The table lists the substitution energy and density of states near the Fermi level of 19 point defects in crystals that contain silicon. All values were calculated with PBEsol in VASP 6.6.1.

| crystal | crystal structure | defect | substitution energy (eV) | DOS within 0.4 eV of the Fermi level (states/eV per atom) |
|---|---|---|---|---|
| Si3Ge4C | R3m | Al-doped, cell of 32 atoms | -1.19 | 0.1 |
| Si4Ge3Sn4C5 | Pm | B-doped, cell of 32 atoms | -1.05 | 0.1 |
| Sr2Ni2SiGe | Pmm2 | As-doped, cell of 24 atoms | -1.00 | 0.8 |
| Si3Ge4Sn | R3m | Al-doped, cell of 32 atoms | -0.28 | 0.1 |
| Si3Sn | Cm | B-doped, cell of 24 atoms | 0.07 | 0.1 |
| Co2Si | Pnma | Fe-doped, cell of 24 atoms | 0.31 | 1.0 |
| CoCuSi2 | Pmc2_1 | Pd-doped, cell of 32 atoms | 0.45 | 0.3 |
| Si11Pb | P3m1 | B-doped, cell of 48 atoms | 0.52 | 0.1 |
| Si2GeSnC2 | Imm2 | B-doped, cell of 30 atoms | 0.63 | 0.2 |
| TiSi | Pnma | Ga-doped, cell of 32 atoms | 0.68 | 0.4 |
| HfCo2Si2 | I4/mmm | As-doped, cell of 25 atoms | 0.71 | 0.6 |
| Si2GeSn | P-6m2 | Pb-doped, cell of 32 atoms | 0.72 | 0.1 |
| Si6Ge5Sn | P3m1 | B-doped, cell of 36 atoms | 0.75 | 0.1 |
| SiGe2Sn | R3m | Bi-doped, cell of 32 atoms | 0.85 | 0.2 |
| NiPdSi | P-62m | Ge-doped, cell of 27 atoms | 0.86 | 0.3 |
| CoNiSi4 | R-3m | As-doped, cell of 24 atoms | 1.03 | 0.2 |
| TaSiC2 | P3m1 | In-doped, cell of 36 atoms | 1.36 | 0.3 |
| Ni2PtIrSi4 | Pm | Al-doped, cell of 32 atoms | 1.60 | 0.3 |
| W2MoSi5Ge | Cm | In-doped, cell of 36 atoms | 1.61 | 0.2 |

Between the density of states near the Fermi level and the substitution energy, this table shows no clear connection. In-doped W2MoSi5Ge has the highest substitution energy in the table, 1.61 eV. The lowest substitution energy belongs to Al-doped Si3Ge4C, at -1.19 eV.

Each defect is neutral, and its energy assumes that atoms are exchanged with the pure elements.